Using GPAW 26.7.0 at the rSCAN level, the band gaps were computed for 8 crystals that contain mercury, and the table below reports them. These calculations start from structures relaxed in a preceding step with PBE. The mean atomic mass is not a calculated result. It follows directly from the chemical formula.

| crystal | structure | band gap (eV) | mean atomic mass (u) |
|---|---|---|---|
| CsHgF3 | cubic perovskite | 1.45 | 78.1 |
| ZnHgS2 | P3m1 | 0.80 | 82.5 |
| ZnHgSeS | R3m | 0.59 | 94.3 |
| HgPbTeSe | Pmm2 | 0.16 | 153.6 |
| ZnHgTeSe | Pmm2 | 0.15 | 118.1 |
| Hg3Bi2 | P-3m1 | 0.00 | 203.9 |
| Ca2Hg2SbAs | P4mm | 0.00 | 113.0 |
| ZnHg2Te2Se | I-4m2 | 0.00 | 133.5 |

The two properties tend to move in opposite directions: where the band gap is larger, the mean atomic mass is usually lower. One exception is HgPbTeSe compared with Ca2Hg2SbAs. Although the band gap of HgPbTeSe is larger, at 0.16 eV against 0.00 eV, its mean atomic mass of 153.6 u is higher than the 113.0 u of Ca2Hg2SbAs. Averaged over the 3 crystals that contain tellurium, the band gap is 0.10 eV. For the rest of the table the mean is 0.57 eV. Some of these crystals exist only on paper, and calculations like these cannot show whether all of them can be made.